Here the calculated band gap, effective hole mass and effective electron mass are shown for 18 crystals that contain aluminium. The values come from PBEsol calculations carried out in Quantum ESPRESSO. The mean atomic mass is taken from the formula of each crystal and does not come from the calculations.

| crystal | structure | mean atomic mass (u) | band gap (eV) | hole mass (mₑ) | electron mass (mₑ) |
|---|---|---|---|---|---|
| Al2B3N5 | R3m | 16 | 2.6 | 1.02 | 0.45 |
| AlB3P4 | Cm | 23 | 0.3 | 0.33 | 0.37 |
| Al2GaBN4 | I-42m | 24 | 3.0 | 0.60 | 0.38 |
| Al2CS | P3m1 | 25 | 1.5 | 0.53 | 0.38 |
| Sc2AlN3 | Cm | 26 | 1.3 | 0.43 | 0.57 |
| Sc2AlGaN4 | Pmmm | 30 | 0.5 | 0.28 | 0.26 |
| AlIn2B3N6 | P31m | 31 | 1.9 | 0.65 | 0.30 |
| ScAl3Ga4N8 | Pm | 32 | 2.7 | 0.74 | 0.25 |
| Sc2AlGa3PN5 | P3 | 36 | 2.3 | 0.58 | 0.44 |
| YAlN2 | I4_1/amd | 36 | 1.1 | 0.44 | 0.33 |
| Al3GaInP5 | Imm2 | 42 | 1.3 | 0.30 | 0.37 |
| AlGaIn2O6 | R-3 | 42 | 1.9 | 1.43 | 0.23 |
| Al4SbAs2P | Amm2 | 51 | 0.6 | 0.23 | 0.21 |
| Ba3Al3SiGe2H3 | R3 | 56 | 0.6 | 0.67 | 0.24 |
| Al2GaAs3 | P3m1 | 58 | 1.1 | 0.16 | 0.08 |
| BaAlGeH | P3m1 | 59 | 0.7 | 0.58 | 0.26 |
| Al2Ga2SbAs2P | Aem2 | 62 | 0.6 | 0.16 | 0.14 |
| Al2CdTe2Se2 | Ama2 | 83 | 0.5 | 0.28 | 0.21 |

The band gap mostly follows the effective hole mass, so that a larger effective hole mass tends to come with a larger band gap. Al2GaAs3 and AlB3P4 are one counterexample. The effective hole mass of AlB3P4 (0.33 mₑ) is larger than that of Al2GaAs3 (0.16 mₑ), but the band gap of AlB3P4 (0.3 eV) is smaller than that of Al2GaAs3 (1.1 eV).

Ba3Al3SiGe2H3 and Sc2AlN3 also depart from the tendency: the effective hole mass is larger for Ba3Al3SiGe2H3 (0.67 mₑ) than for Sc2AlN3 (0.43 mₑ), whereas the band gap is smaller for Ba3Al3SiGe2H3 (0.6 eV) than for Sc2AlN3 (1.3 eV). If only the 3 crystals that contain arsenic are considered, the mean effective hole mass is 0.18 mₑ. The remaining crystals give a mean of 0.59 mₑ.